### The substitution energy, distance to the site's neighbours and change in volume per atom of point defects in crystals that contain vanadium

This table holds calculated substitution energy, distance to the site's neighbours and change in volume per atom for 7 point defects in crystals that contain vanadium. The method was PBEsol, run in VASP.

| crystal | crystal structure | defect | substitution energy (eV) | mean distance to neighbours (Å) | change in volume (%) |
|---|---|---|---|---|---|
| Mg3VN3 | Cmcm | S-doped, cell of 28 atoms | 1.148 | 2.185 | 4.55 |
| VAg3Se3S | R3m | Cl-doped, cell of 32 atoms | 0.221 | 2.620 | 2.12 |
| VAlFe2 | Heusler | Mn-doped, cell of 32 atoms | 0.403 | 2.441 | 0.24 |
| VCoNiSi3 | R3m | Mn-doped, cell of 24 atoms | 0.890 | 2.364 | 0.05 |
| TiVSi4 | P2_1/m | Cr-doped, cell of 24 atoms | 0.835 | 2.564 | -0.86 |
| VCr2O6 | P4_2/mnm | Fe-doped, cell of 36 atoms | 3.997 | 1.897 | -1.04 |
| ZrV2 | cubic Laves | Ti-doped, cell of 24 atoms | 0.151 | 2.983 | -1.12 |

In substitution energy, Fe-doped VCr2O6 leads the table with 3.997 eV. Ti-doped ZrV2 comes last with 0.151 eV. Crystals with a higher substitution energy mostly have a smaller distance to the site's neighbours. Check Cr-doped TiVSi4 and Mn-doped VAlFe2 for yourself. Cr-doped TiVSi4 has the higher substitution energy (0.835 eV, against 0.403 eV for Mn-doped VAlFe2), yet its distance to the site's neighbours (2.564 Å) is larger than that of Mn-doped VAlFe2 (2.441 Å).